## Crystals that contain sulfur, computed minimum direct gaps

Calculated values of minimum direct gaps for 8 crystals that contain sulfur follow. Method: G0W0@PBE. Program: ABINIT. Structures: relaxed with PBE before these calculations. The mean atomic mass is not a calculated result. It follows from the formula.

```
crystal           mean atomic mass (u)  minimum direct gap (eV)
GeS (R3m)                        52.34                      0.6
Cd2TeS (P-4m2)                   96.12                      1.1
LiCuS (P6_3/mmc)                 34.18                      1.3
CdS (wurtzite)                   72.23                      2.1
La2Se2S (P-6m2)                  93.56                      2.5
Ag2S (Pn-3m)                     82.60                      2.7
Mg2TeS (P3m1)                    52.07                      2.7
ZnS (wurtzite)                   48.72                      3.2
```

The largest minimum direct gap belongs to ZnS, at 3.2 eV. The smallest minimum direct gap belongs to GeS, at 0.6 eV. The mean atomic mass and the minimum direct gap show no consistent connection here.